# Crystals of space group P3m1: density, minimum direct gap and volume per atom

We calculated density, minimum direct gap and volume per atom for 16 crystals of space group P3m1 with PBEsol, using VASP. The table gives the results. Unlike the other columns, the mean atomic mass comes from the formula alone.

```
crystal,density (g/cm³),minimum direct gap (eV),volume per atom (Å³),mean atomic mass (u)
Ga5In3N8,6.5,0.2,12.87,50.32
AlGaSbP,4.3,0.2,24.27,62.36
NaSbTeSe,4.3,0.3,33.54,87.83
Sn5PbC6,7.4,0.4,16.29,72.73
GaIn2AsP2,4.9,0.4,24.53,72.71
Al2GaBP4,3.0,0.8,18.11,32.30
MgZn7O8,5.3,0.9,11.86,38.12
Sc2CS,2.9,1.3,19.45,33.50
KLuCdH6,5.8,1.3,10.59,36.95
TiZnN2,5.6,1.4,10.46,35.32
MgSiN2,3.1,1.5,10.87,20.10
LaInO3,7.0,1.6,14.25,60.35
YAl2GaN4,4.5,2.3,12.35,33.58
ScAl2BN4,3.3,2.3,10.27,20.72
KLaMgH6,3.4,2.8,11.34,23.15
ScAl7N8,3.3,3.0,10.90,21.62
```

The volume per atom ranges from 10.27 Å³ for ScAl2BN4 to 33.54 Å³ for NaSbTeSe. A larger volume per atom generally goes with a higher mean atomic mass in this set. The trend does not hold for Al2GaBP4 and MgZn7O8. With 18.11 Å³ against 11.86 Å³, the volume per atom of Al2GaBP4 is larger, while its mean atomic mass, 32.30 u against 38.12 u, is lower. The tendency also fails for Sc2CS and Ga5In3N8. With volume per atom values of 19.45 Å³ and 12.87 Å³, Sc2CS has the larger volume per atom, yet its mean atomic mass, 33.50 u, is lower than that of Ga5In3N8, 50.32 u. The mean volume per atom is 22.30 Å³ for the 3 crystals that contain phosphorus and 14.23 Å³ for the remainder.